Calculated maximum zone-centre phonon frequency without LO shift and lattice parameter a for crystals of the CsCl type

The table lists the maximum zone-centre phonon frequency without LO shift and lattice parameter a of 13 crystals of the CsCl type, calculated with PET-MAD-S 1.6 in UPET.

```json
[
  {"crystal": "BeNi", "max. phonon at Γ, no LO shift (cm⁻¹)": 495.67, "a (Å)": 2.58},
  {"crystal": "AlIr", "max. phonon at Γ, no LO shift (cm⁻¹)": 281.26, "a (Å)": 3.00},
  {"crystal": "GaCo", "max. phonon at Γ, no LO shift (cm⁻¹)": 244.07, "a (Å)": 2.84},
  {"crystal": "YMg", "max. phonon at Γ, no LO shift (cm⁻¹)": 228.49, "a (Å)": 3.81},
  {"crystal": "MgZn", "max. phonon at Γ, no LO shift (cm⁻¹)": 223.82, "a (Å)": 3.25},
  {"crystal": "MgAg", "max. phonon at Γ, no LO shift (cm⁻¹)": 205.71, "a (Å)": 3.30},
  {"crystal": "CaY", "max. phonon at Γ, no LO shift (cm⁻¹)": 174.13, "a (Å)": 4.18},
  {"crystal": "GaIr", "max. phonon at Γ, no LO shift (cm⁻¹)": 170.09, "a (Å)": 3.02},
  {"crystal": "TaRu", "max. phonon at Γ, no LO shift (cm⁻¹)": 167.79, "a (Å)": 3.15},
  {"crystal": "SrMg", "max. phonon at Γ, no LO shift (cm⁻¹)": 167.10, "a (Å)": 4.22},
  {"crystal": "YAg", "max. phonon at Γ, no LO shift (cm⁻¹)": 115.64, "a (Å)": 3.63},
  {"crystal": "LaAg", "max. phonon at Γ, no LO shift (cm⁻¹)": 90.90, "a (Å)": 3.80},
  {"crystal": "CsAu", "max. phonon at Γ, no LO shift (cm⁻¹)": 58.47, "a (Å)": 4.25}
]
```

Where the lattice parameter a is larger, the maximum zone-centre phonon frequency without LO shift is mostly lower. YMg runs against this: its lattice parameter a is larger than that of TaRu (3.81 Å against 3.15 Å), but its maximum zone-centre phonon frequency without LO shift is higher (228.49 cm⁻¹ against 167.79 cm⁻¹). CaY and YAg also deviate. The lattice parameter a of CaY is larger (4.18 Å against 3.63 Å), but its maximum zone-centre phonon frequency without LO shift, 174.13 cm⁻¹, is higher than the 115.64 cm⁻¹ of YAg. Mean lattice parameter a: 3.87 Å for the 3 crystals that contain yttrium, 3.34 Å for the rest.